For 14 crystals that contain silicon, the mean nearest-neighbour distance, bulk modulus and shear modulus were computed with UPET using PET-OMAD-S. The values are collected in the table below. Strictly speaking, the mean atomic mass is not an outcome of the calculations but a consequence of the composition given by the formula.

| crystal | mean nearest-neighbour distance (Å) | mean atomic mass (u) | bulk modulus (GPa) | shear modulus (GPa) |
|---|---|---|---|---|
| Li6WSiSe8 (P-42m) | 2.40 | 55.33 | 9 | 3 |
| SrMgSi (P4/nmm) | 2.94 | 46.67 | 42 | 32 |
| BaLaAl2Si2 (P6mm) | 2.78 | 64.40 | 50 | 33 |
| Si4GeSn3 (Cmm2) | 2.48 | 67.64 | 62 | 29 |
| SiSn (rock salt) | 2.79 | 73.40 | 73 | 29 |
| ZrSi2Ge3 (Cm) | 2.44 | 60.88 | 75 | 29 |
| Si7Sn (Amm2) | 2.38 | 39.41 | 79 | 41 |
| ScVSiGe (P2_1) | 2.49 | 49.15 | 127 | 73 |
| HfV3Si8 (Amm2) | 2.46 | 46.33 | 151 | 87 |
| Ta2SiGe3 (C2) | 2.61 | 101.31 | 165 | 108 |
| TiNbWSi6 (P2) | 2.53 | 54.79 | 170 | 123 |
| Ru2SiGe (P2_1) | 2.41 | 75.71 | 185 | 85 |
| W2Si3Ge (Cm) | 2.60 | 87.43 | 208 | 161 |
| Si3N4 (P31c) | 1.73 | 20.04 | 218 | 122 |

Where the shear modulus is higher, the bulk modulus is usually higher too. A comparison of BaLaAl2Si2 with ZrSi2Ge3 runs the other way. With 33 GPa against 29 GPa, the shear modulus of BaLaAl2Si2 is higher, while its bulk modulus, 50 GPa against 75 GPa, is lower. Within this set, Si3N4 shows the highest bulk modulus and Li6WSiSe8 the lowest. Some of the crystals considered here exist only on paper. The calculations say nothing about whether each can be made.